This data set holds 7 crystals that contain lithium with their elastic constant C12, minimum optical phonon frequency and linear thermal expansion coefficient at 300 K, all calculated with PET-OMAD-S using UPET.

```json
[
  {"crystal": "LiZnN", "structure": "half-Heusler", "C12 (GPa)": 42.0, "min. optical phonon at Γ (cm⁻¹)": 342.2, "linear thermal expansion at 300 K (×10⁻⁶/K)": 13.9},
  {"crystal": "LiZnP", "structure": "half-Heusler", "C12 (GPa)": 37.0, "min. optical phonon at Γ (cm⁻¹)": 236.8, "linear thermal expansion at 300 K (×10⁻⁶/K)": 16.8},
  {"crystal": "LiZnCu2", "structure": "Heusler", "C12 (GPa)": 91.6, "min. optical phonon at Γ (cm⁻¹)": 130.6, "linear thermal expansion at 300 K (×10⁻⁶/K)": 21.5},
  {"crystal": "LiGa", "structure": "Fd-3m", "C12 (GPa)": 36.9, "min. optical phonon at Γ (cm⁻¹)": 171.1, "linear thermal expansion at 300 K (×10⁻⁶/K)": 30.7},
  {"crystal": "Li2MgTl", "structure": "Heusler", "C12 (GPa)": 26.9, "min. optical phonon at Γ (cm⁻¹)": 132.2, "linear thermal expansion at 300 K (×10⁻⁶/K)": 33.7},
  {"crystal": "LiGa3", "structure": "Cu3Au type", "C12 (GPa)": 51.0, "min. optical phonon at Γ (cm⁻¹)": 91.0, "linear thermal expansion at 300 K (×10⁻⁶/K)": 37.6},
  {"crystal": "Li2HgI4", "structure": "P-42m", "C12 (GPa)": 7.9, "min. optical phonon at Γ (cm⁻¹)": 30.3, "linear thermal expansion at 300 K (×10⁻⁶/K)": 43.6}
]
```

In most pairs of crystals, the one with the larger linear thermal expansion coefficient at 300 K had the lower minimum optical phonon frequency. An example that did not follow was LiGa against LiZnCu2. The linear thermal expansion coefficient at 300 K was 30.7 ×10⁻⁶/K for LiGa and 21.5 ×10⁻⁶/K for LiZnCu2, yet the minimum optical phonon frequency of LiGa (171.1 cm⁻¹) was higher than that of LiZnCu2 (130.6 cm⁻¹). Of the crystals in the table, 3 contain zinc. Their mean linear thermal expansion coefficient at 300 K was 17.4 ×10⁻⁶/K, against 36.4 ×10⁻⁶/K for the others. The largest linear thermal expansion coefficient at 300 K in the table belonged to Li2HgI4 (43.6 ×10⁻⁶/K), the smallest to LiZnN (13.9 ×10⁻⁶/K).